Computed net spin moment per atom, shear modulus, transverse speed of sound and elastic constant C12 across crystals of space group R-3

For 8 crystals of space group R-3 I computed the net spin moment per atom, shear modulus, transverse speed of sound and elastic constant C12 with PBEsol in the unnamed code, and the results are collected in the table below.

| crystal | net moment per atom (μB) | shear modulus (GPa) | transverse speed of sound (km/s) | C12 (GPa) |
|---|---|---|---|---|
| MnCoF6 | 0.75 | 34.82 | 2.981 | -16 |
| MnNiF6 | 0.62 | 38.94 | 3.083 | -12 |
| TiMnF6 | 0.62 | 19.32 | 2.498 | -17 |
| MnCdC2O6 | 0.50 | 39.52 | 2.977 | 97 |
| CoPtF6 | 0.38 | 28.18 | 2.135 | 5 |
| La2MnCdO6 | 0.30 | 35.11 | 2.225 | 127 |
| Sr2LaRuO6 | 0.30 | 41.33 | 2.658 | 110 |
| La2TiInO6 | 0.10 | 49.84 | 2.696 | 156 |

As a rough rule in this table, the elastic constant C12 is higher for crystals whose shear modulus is higher, although not every pair follows it. This does not hold for MnCdC2O6 and La2MnCdO6: the shear modulus of MnCdC2O6 is higher (39.52 GPa compared with 35.11 GPa), but its elastic constant C12 is lower, 97 GPa against 127 GPa.